Gap between filled and empty levels and maximum atomic spin moment for a set of point defects in crystals that contain nitrogen

All gap between filled and empty levels and maximum atomic spin moment values in the following table come from mBJ calculations in VASP. The table covers 8 point defects in crystals that contain nitrogen. All calculations start from structures relaxed with another method, r2SCAN.

| crystal | crystal structure | defect | gap between filled and empty levels (eV) | max. spin moment of an atom (μB) |
|---|---|---|---|---|
| Ti5SiN8 | I-4 | Ga-doped, cell of 28 atoms | 0.0 | 0.10 |
| Al2GaInN4 | P-42m | Hg-doped, cell of 32 atoms | 0.1 | 0.16 |
| AlN | wurtzite | Ge-doped, cell of 36 atoms | 0.4 | 0.23 |
| Al4InN5 | R-3m | N interstitial, cell of 41 atoms | 0.0 | 0.27 |
| Si3N4 | I-43d | C-doped, cell of 28 atoms | 2.5 | 0.41 |
| Al5InN6 | Cm | Al vacancy (site 4 of 5), cell of 35 atoms | 0.8 | 0.54 |
| Sn3N4 | Fd-3m | Sn vacancy (6-fold site), cell of 27 atoms | 0.0 | 0.60 |
| MgTiN2 | Pnma | 25% V | 0.0 | 0.79 |

In this table, gap between filled and empty levels and maximum atomic spin moment are not related in any clear way.